The values in the table below are the change in volume per atom, distance to the site's neighbours and gap between filled and empty levels of 11 point defects in crystals that contain zinc, calculated with HSE06 using the unnamed plane-wave code.

\begin{tabular}{lrrrrr}
\hline
crystal & crystal structure & defect & change in volume (\%) & mean distance to neighbours (Å) & gap between filled and empty levels (eV) \\
\hline
ZnCu2GeS4 & Pmn2\_1 & 25\% Ga & 1.0 & 2.31 & 0.0 \\
La2Zn2SbAsO2 & P4mm & In-doped, cell of 32 atoms & 1.8 & 2.92 & 0.0 \\
ZnCu2GeSe4 & I-42m & Sb-doped, cell of 32 atoms & 1.3 & 2.57 & 0.0 \\
MgZn6Te2Se5 & R3m & Sb-doped, cell of 42 atoms & 0.7 & 2.99 & 0.3 \\
Zn2Sn2Sb3As & C2 & Si-doped, cell of 32 atoms & -1.8 & 2.57 & 0.5 \\
ZnO & zinc blende & 3.7\% Pb & 2.3 & 2.28 & 1.6 \\
ZnCu2SiSe4 & Pmn2\_1 & 25\% Cd & 1.5 & 2.65 & 1.7 \\
ZnTe & zinc blende & 6.25\% Cd & 1.3 & 2.81 & 2.1 \\
ZnS & P6\_3mc & Te-doped, cell of 32 atoms & 2.6 & 2.56 & 2.7 \\
Zn2PN3 & Cmc2\_1 & 12.5\% Sb & 2.8 & 1.95 & 3.6 \\
ZnCN2 & I-42d & As-doped, cell of 32 atoms & 5.1 & 1.80 & 3.8 \\
\hline
\end{tabular}

The change in volume per atom and the gap between filled and empty levels broadly go together here, so that a larger change in volume per atom usually comes with a larger gap between filled and empty levels. Not every pair fits, though. In-doped La2Zn2SbAsO2 has a change in volume per atom of 1.8 % and Si-doped Zn2Sn2Sb3As one of -1.8 %, so In-doped La2Zn2SbAsO2 is the one with the larger change in volume per atom, and still its gap between filled and empty levels of 0.0 eV is smaller than the 0.5 eV of Si-doped Zn2Sn2Sb3As. The 3 crystals that contain copper have a mean gap between filled and empty levels of 0.6 eV, while the others average 1.8 eV.